# Lattice parameter a, band gap, density and lattice parameter b of crystals of space group I2_12_12_1 that contain arsenic

For 12 crystals of space group I2_12_12_1 that contain arsenic, the table gives the lattice parameter a, band gap, density and lattice parameter b as calculated with LDA in SIESTA 5.4.2.

```
crystal    a (Å)  band gap (eV)  density (g/cm³)  b (Å)
CdSiSbAs  5.9926          0.157            5.333   6.11
ZnSnSbAs  6.0109          0.000            5.766   6.02
In4As3P   6.0098          0.000            5.473   6.01
ZnPbAsP   5.7618          0.000            6.365   5.81
ZnSnAsP   5.6891          0.349            5.134   5.73
ZnSiSbAs  5.7695          0.359            5.026   5.83
MgSiAsP   5.7511          1.163            3.032   5.85
MgSiSbAs  6.0518          0.631            3.952   6.21
CdSnAsP   5.9187          0.000            5.369   5.98
AlGaSbAs  5.8832          0.735            4.803   5.89
ZnPbSbAs  6.0872          0.000            6.792   6.08
CdSiAsP   5.6601          1.182            4.708   5.74
```

A larger lattice parameter b mostly goes with a larger lattice parameter a in this table. Compare CdSiSbAs with ZnSnSbAs. The lattice parameter b of CdSiSbAs is larger (6.11 Å against 6.02 Å), while its lattice parameter a is smaller (5.9926 Å against 6.0109 Å).

The 6 crystals that contain antimony have a mean lattice parameter b of 6.02 Å. For the others, the mean is 5.85 Å. At the top of the range of lattice parameter b is MgSiSbAs with 6.21 Å. At the bottom is ZnSnAsP with 5.73 Å.

Keep in mind that volumes from LDA are usually slightly too small, so the densities are slightly too high.